# Crystals of four elements: mean nearest-neighbour distance and effective hole mass

Using PBE in VASP, I worked out the mean nearest-neighbour distance and effective hole mass for 10 crystals of four elements, and these calculated values make up the table below. The mean atomic mass in the table is not a calculated result, as it follows directly from the chemical formula.

```
crystal	mean nearest-neighbour distance (Å)	hole mass (mₑ)	mean atomic mass (u)
Mg2ZnHgTe4 (I-4)	2.7445	0.264	103.1
ZnCdBi4S8 (I-4)	2.5522	1.346	90.7
Ba2Zn3PbO6 (C2)	2.1185	2.037	64.5
Be3Cd3Se2S4 (P3m1)	2.2804	0.533	54.2
Al3Ga2SbP4 (Cm)	2.4106	0.330	46.6
BaCaZr2O6 (I-42m)	2.2189	1.329	45.6
SrSc2ZrO6 (R32)	2.0579	0.878	36.5
LaAl2GaO6 (R3)	1.9751	2.140	35.9
Sc2Al3InN6 (C2/m)	2.1454	0.456	30.8
Li2NbCo3O8 (P6_3mc)	1.8889	3.810	29.4
```

- On the whole, crystals with a larger mean nearest-neighbour distance also have a higher mean atomic mass, although the pattern is not perfect.
- Al3Ga2SbP4 and Ba2Zn3PbO6 are a case where the tendency fails, since Al3Ga2SbP4 has the larger mean nearest-neighbour distance (2.4106 Å compared with 2.1185 Å) but a mean atomic mass that is lower (46.6 u compared with 64.5 u).
- Mg2ZnHgTe4 comes out with the largest mean nearest-neighbour distance in the table, 2.7445 Å, whilst Li2NbCo3O8 has the smallest mean nearest-neighbour distance, 1.8889 Å.